### Crystals that contain strontium: computed refractive index, birefringence and volume per atom

The table lists the refractive index, birefringence and volume per atom of 10 crystals that contain strontium, which we calculate with r2SCAN in the unnamed code. We compute the mean atomic mass from the formula rather than from the simulations.

| crystal | structure | mean atomic mass (u) | long-wavelength refractive index | birefringence, extraordinary less ordinary index | volume per atom (Å³) |
|---|---|---|---|---|---|
| SrCl2 | fluorite | 53 | 1.66 | 0.0000 | 28.5 |
| SrBiAsO6 | P312 | 52 | 1.95 | −0.3200 | 14.2 |
| Ba2SrCaNb2O9 | P-3m1 | 49 | 2.04 | −0.0887 | 15.3 |
| Sr2NbInO6 | Fm-3m | 48 | 2.06 | 0.0000 | 13.7 |
| SrSb2O6 | P-31m | 47 | 1.80 | −0.1681 | 14.5 |
| SrGa2Ge2O8 | P-3 | 38 | 1.68 | −0.0018 | 15.2 |
| SrAs2O6 | P-31m | 37 | 1.81 | −0.1551 | 12.5 |
| SrCa3Nb2O9 | P-3m1 | 36 | 1.92 | −0.1564 | 15.0 |
| SrMgTi2O6 | Fm-3m | 30 | 2.37 | 0.0000 | 11.5 |
| KSrCO3F | P-6m2 | 29 | 1.50 | −0.1079 | 16.0 |

The refractive index does not follow the birefringence in any clear way across these crystals.